Crystals of three elements: calculated band gaps

Listed below are the calculated band gaps of 6 crystals of three elements. The calculations were done with PBE in Elk. The geometries entering these calculations come from a prior relaxation with r2SCAN. No calculation is needed for the mean atomic mass, which follows from the formula.

\begin{tabular}{lrrr}
\hline
crystal & structure & band gap (eV) & mean atomic mass (u) \\
\hline
Ta2AlGe & Immm & 0.000 & 115.38 \\
PdIrSi2 & Pmn2\_1 & 0.000 & 88.70 \\
K2PtSi2 & P-3m1 & 0.000 & 65.89 \\
BaCu2S2 & I4/mmm & 0.525 & 65.71 \\
NaTaN2 & R-3m & 1.313 & 57.99 \\
Na2PbO2 & C2/c & 1.914 & 57.04 \\
\hline
\end{tabular}

Looking down the table, one sees that the mean atomic mass mostly runs opposite to the band gap: crystals with a larger band gap usually have a lower mean atomic mass.